Below are 10 films with (110) faces. The columns give their minimum direct gap, electron affinity and ionisation energy. These values come from LDA calculations in VASP 6.6.1. Before these calculations, the structures had been relaxed with PBEsol.

```
crystal           crystal structure                     film  minimum direct gap (eV)  electron affinity (eV)  ionisation energy (eV)
CsF(110)                  rock salt                    8.4 Å                    4.512                     1.0                   5.505
CaH2(110)                  fluorite                   11.4 Å                    0.378                     2.7                   3.033
SrSe(110)                 rock salt                    6.6 Å                    0.966                     3.0                   3.974
CuCl(110)               zinc blende                    5.6 Å                    1.709                     4.1                   5.591
GeSn(110)               zinc blende         10.8 Å, H-capped                    0.447                     4.2                   4.553
Mg5Zn5Te6S4(110)                  –   11 Å, S at the surface                    1.420                     4.2                   5.645
AlGaO3(110)                    C2/m                   11.6 Å                    1.951                     4.3                   6.240
HfTiO4(110)                  Pmc2_1                    7.1 Å                    3.452                     4.4                   7.868
In3SbAs2(110)                     –  13 Å, Sb at the surface                    0.237                     4.4                   4.670
InAs(110)                         –  13 Å, As at the surface                    0.476                     4.6                   5.034
```

Crystals with a higher ionisation energy mostly have a larger minimum direct gap as well. This is a tendency, not a strict rule. Compare Mg5Zn5Te6S4(110) with CsF(110). The ionisation energy is higher for Mg5Zn5Te6S4(110), at 5.645 eV against 5.505 eV. The minimum direct gap of Mg5Zn5Te6S4(110), 1.420 eV, is nevertheless smaller than that of CsF(110), 4.512 eV. A similar ionisation energy does not mean a similar minimum direct gap. CsF(110) and CuCl(110) show this. Their ionisation energies are 5.505 eV and 5.591 eV, their minimum direct gaps 4.512 eV and 1.709 eV.